For 8 crystals of space group P-3m1 that contain antimony, the lattice parameters a were calculated with PBE+D3(BJ) in CP2K 2026.2, and the table gathers the results. Mean atomic masses are fixed by the formula alone and are not outputs of the calculations.

```json
[
  {"crystal": "Sb2O3", "mean atomic mass (u)": 58.30, "a (Å)": 3.81},
  {"crystal": "CaZn2Sb2", "mean atomic mass (u)": 82.87, "a (Å)": 4.43},
  {"crystal": "BaMg2Sb2", "mean atomic mass (u)": 85.89, "a (Å)": 4.79},
  {"crystal": "SrZn2Sb2", "mean atomic mass (u)": 92.38, "a (Å)": 4.50},
  {"crystal": "Zn2CdSb2", "mean atomic mass (u)": 97.34, "a (Å)": 4.30},
  {"crystal": "CaCd2Sb2", "mean atomic mass (u)": 101.68, "a (Å)": 4.66},
  {"crystal": "SrCd2Sb2", "mean atomic mass (u)": 111.19, "a (Å)": 4.73},
  {"crystal": "BaCd2Sb2", "mean atomic mass (u)": 121.13, "a (Å)": 4.80}
]
```

In most rows, lattice parameter a and mean atomic mass move together: a larger lattice parameter a usually comes with a higher mean atomic mass. BaMg2Sb2 and Zn2CdSb2 do not fit the pattern. The lattice parameter a of BaMg2Sb2, 4.79 Å, is larger than that of Zn2CdSb2, 4.30 Å, but its mean atomic mass is lower: 85.89 u versus 97.34 u.

Sb2O3 has the smallest lattice parameter a in the set, 3.81 Å, while that of BaCd2Sb2 is the largest, at 4.80 Å. Replacing one element, step by step, by the one below it in the same group raises the lattice parameter a throughout: CaCd2Sb2 4.66 Å, SrCd2Sb2 4.73 Å, BaCd2Sb2 4.80 Å.